We calculated the maximum gap near the Fermi level, distance to the site's neighbours and change in volume per atom of 13 point defects in crystals that contain oxygen with PBEsol, using VASP 6.6.1, and the results are collected in the table.

| crystal | crystal structure | defect | max. gap near the Fermi level (eV) | mean distance to neighbours (Å) | change in volume (%) |
|---|---|---|---|---|---|
| Pb3O4 | P4_2/mbc | Ga-doped, cell of 28 atoms | 1.2 | 2.0337 | -4.57 |
| ZnIn4CdO8 | F-43m | Ga-doped, cell of 28 atoms | 1.1 | 2.0411 | -2.33 |
| Li2TaNbO6 | R3 | Re-doped, cell of 40 atoms | 1.9 | 1.9537 | -0.46 |
| SrO | rock salt | H-doped, cell of 32 atoms | 3.1 | 2.6621 | 0.22 |
| MgZn2O3 | P3m1 | Mn-doped, cell of 36 atoms | 0.6 | 2.0190 | 0.57 |
| BaSrZr2O6 | Imm2 | 8.33% F | 3.6 | 2.2066 | 0.97 |
| SrAu2O4 | I4_1/a | Rb-doped, cell of 28 atoms | 1.4 | 2.7797 | 2.92 |
| SrAs2O6 | P-31m | Sn-doped, cell of 27 atoms | 3.3 | 2.0622 | 3.17 |
| SiO2 | rutile | 12.5% H | 3.1 | 1.8984 | 3.20 |
| Rb3CuO2 | P2_1/c | Ba-doped, cell of 24 atoms | 1.2 | 2.6124 | 3.37 |
| Sn2TiO4 | P4_2/mbc | Bi-doped, cell of 28 atoms | 1.2 | 2.2862 | 5.74 |
| Si2N2O | Cmc2_1 | 25% Ga | 4.4 | 1.8794 | 6.58 |
| AlGaO3 | Cm | 8.33% P | 0.8 | 2.1805 | 8.45 |

The largest maximum gap near the Fermi level in the table belongs to Si2N2O with 25% Ga, at 4.4 eV, and the smallest to Mn-doped MgZn2O3, at 0.6 eV. We see no systematic link between the maximum gap near the Fermi level and the distance to the site's neighbours among these crystals. If we separate out the 4 crystals that contain strontium, their mean maximum gap near the Fermi level is 2.9 eV, against 1.7 eV for the rest.